Distance to the site's neighbours and change in volume per atom across point defects in crystals that contain yttrium

This brief covers 9 point defects in crystals that contain yttrium. Their distance to the site's neighbours and change in volume per atom, as listed in the table, were calculated with PBEsol in VASP.

```
crystal    crystal structure                      defect  mean distance to neighbours (Å)  change in volume (%)
Y2Sc2InN5             I4/mmm                       20% C                            2.349                 1.961
Y3Sc3InN7                R3m  Pb-doped, cell of 42 atoms                            2.452                 1.599
LaYNb2O8                  C2  Sn-doped, cell of 24 atoms                            2.001                 0.929
YInN2                   R-3m   C-doped, cell of 28 atoms                            2.399                 0.747
RbYSO                   Pmm2   P-doped, cell of 32 atoms                            2.697                 0.500
YScGa4N6                  Cm                    8.33% Zn                            2.001                 0.204
YNbSi4                  Amm2  Ta-doped, cell of 30 atoms                            2.712                -0.036
YSc6N7                  R-3m                     14.3% O                            2.292                -0.375
YGaN2                  P-4m2  Sc-doped, cell of 32 atoms                            2.084                -1.476
```

Of all entries, the change in volume per atom is largest for Y2Sc2InN5 with 20% C, at 1.961 %, and smallest for Sc-doped YGaN2, at -1.476 %. Within this set, the distance to the site's neighbours shows no consistent dependence on the change in volume per atom. A mean change in volume per atom of 1.436 % is found for the 3 entries that contain indium, as against -0.042 % for the others.